The table gives calculated volume per atom and lattice parameter b for 12 crystals of space group Cm that contain arsenic. The calculations were done in SIESTA at the vdW-DF-cx level.

| crystal | volume per atom (Å³) | b (Å) |
|---|---|---|
| GaInSbAs | 29.3 | 4.34 |
| ScVAs2I2 | 28.3 | 3.81 |
| Al2In4Sb2AsP3 | 27.5 | 4.27 |
| Al2Ga2Sb3As | 28.1 | 4.30 |
| Ga2In2Sb3As | 30.9 | 4.44 |
| In6Sb3As2P | 31.7 | 4.48 |
| WMoAs2P2 | 16.0 | 3.22 |
| Ga2In4Sb2AsP3 | 27.6 | 4.27 |
| In4B2Sb2AsP3 | 21.8 | 3.40 |
| Ga8Sb3As5 | 25.7 | 4.18 |
| In8Sb3As5 | 31.3 | 4.46 |
| VAlAs2I2 | 27.0 | 3.72 |

Most of the time, the crystals whose lattice parameter b is larger are also the ones whose volume per atom is larger. Al2In4Sb2AsP3 and ScVAs2I2 depart from this pattern. The lattice parameter b is larger for Al2In4Sb2AsP3 (4.27 Å) than for ScVAs2I2 (3.81 Å), yet the volume per atom of Al2In4Sb2AsP3, at 27.5 Å³, is smaller than the 28.3 Å³ found for ScVAs2I2. For the 9 crystals in the table that contain antimony, the mean volume per atom comes to 28.2 Å³. For all the others it is 23.8 Å³. Of all the crystals in the table, In6Sb3As2P has the largest volume per atom (31.7 Å³) and WMoAs2P2 the smallest (16.0 Å³).